The table lists 9 crystals of space group R-3m together with their density and volume per atom, as calculated with PBE+D3(BJ) in VASP 6.6.1. Unlike the other columns, the mean atomic mass comes straight from the formula rather than from the calculations.

| crystal | density (g/cm³) | volume per atom (Å³) | mean atomic mass (u) |
|---|---|---|---|
| Bi4Se3 | 8.5 | 29.8 | 153 |
| Bi3Se4 | 7.9 | 28.3 | 135 |
| Bi2Se3 | 7.7 | 28.2 | 131 |
| Sb2TeSe2 | 6.3 | 27.9 | 106 |
| Sb2Se3 | 6.1 | 26.2 | 96 |
| As2Se3 | 5.7 | 22.4 | 77 |
| TaO2 | 9.5 | 12.4 | 71 |
| P2Se3 | 4.9 | 20.1 | 60 |
| LiZr4N4Cl4 | 4.4 | 16.5 | 44 |

Where the density is higher, the mean atomic mass is usually higher too. TaO2 and Bi2Se3 go against this. The density of TaO2 is higher (9.5 g/cm³ versus 7.7 g/cm³), but its mean atomic mass, 71 u, is lower than the 131 u of Bi2Se3. Bi2Se3 ends up less dense than TaO2 despite its heavier atoms, because its volume per atom is 28.2 Å³ while that of TaO2 is 12.4 Å³. The extra room per atom is enough to account for it.